We calculate the shear moduli of 15 crystals that contain gold with PET-MAD-S 1.6, using UPET 0.3.1, and collect the results in the table below. Unlike the other columns, the mean atomic mass results from the formula alone.

```
crystal	shear modulus (GPa)	mean atomic mass (u)
La3Au4Sn4 (Immm)	29.43	152.7
ZrHfIn3Au3 (Fmm2)	32.03	150.6
Au4BrN (I-4m2)	8.40	147.0
Cu2AgAu3Sn2 (Pm)	15.82	132.9
InCuAgAu (P3m1)	19.91	120.8
Nb6AuIr (Pm-3)	37.76	118.3
InCuAg2Au (R3m)	16.44	118.2
AgAuPd6Sn4 (P-3m1)	23.31	118.2
ZnAu2GeTe2Se2 (P1)	10.60	118.1
InAuSe2 (P3m1)	10.41	117.4
Cu2Ag3AuSn2 (Pm)	19.68	110.6
CuAuGe2 (P-3m1)	31.37	101.4
Cs2AuSbCl6 (P4/mmm)	10.01	79.7
Sc4Cu3Au (Im-3m)	40.95	70.9
Mg6AuPt (P-6m2)	25.39	67.2
```

Comparing the shear modulus with the mean atomic mass, we see no consistent pattern. Among the crystals, Sc4Cu3Au reaches the highest shear modulus with 40.95 GPa, while Au4BrN shows the lowest shear modulus with 8.40 GPa.